Below you find the lattice parameters a of 6 crystals of space group P4/nmm that contain lead. None of these values were measured. They were calculated with LDA in CP2K. Note the mean atomic mass in the table. It depends only on the formula and is not a calculation result.

| crystal | mean atomic mass (u) | a (Å) |
|---|---|---|
| Pb2SeS | 131.4 | 4.1720 |
| SnPbSe2 | 121.0 | 4.1976 |
| SnPbTe2 | 145.3 | 4.4553 |
| PbClF | 87.2 | 4.0076 |
| CaMnPb | 100.7 | 4.4297 |
| PbSO | 85.1 | 3.6608 |

Let us start with the lattice parameter a. SnPbTe2 has the largest lattice parameter a in the table, at 4.4553 Å. PbSO has the smallest, at 3.6608 Å. The lattice parameter a and the mean atomic mass tend to move together. Where the lattice parameter a is larger, the mean atomic mass is usually higher too. A few crystals may not follow this. Not every crystal follows this trend. Compare CaMnPb with Pb2SeS. CaMnPb has the larger lattice parameter a of the two, 4.4297 Å against 4.1720 Å. Yet its mean atomic mass is lower, 100.7 u against 131.4 u. Compare SnPbTe2 and CaMnPb. Their lattice parameter a is almost the same, 4.4553 Å and 4.4297 Å. Their mean atomic mass is clearly different, 145.3 u and 100.7 u.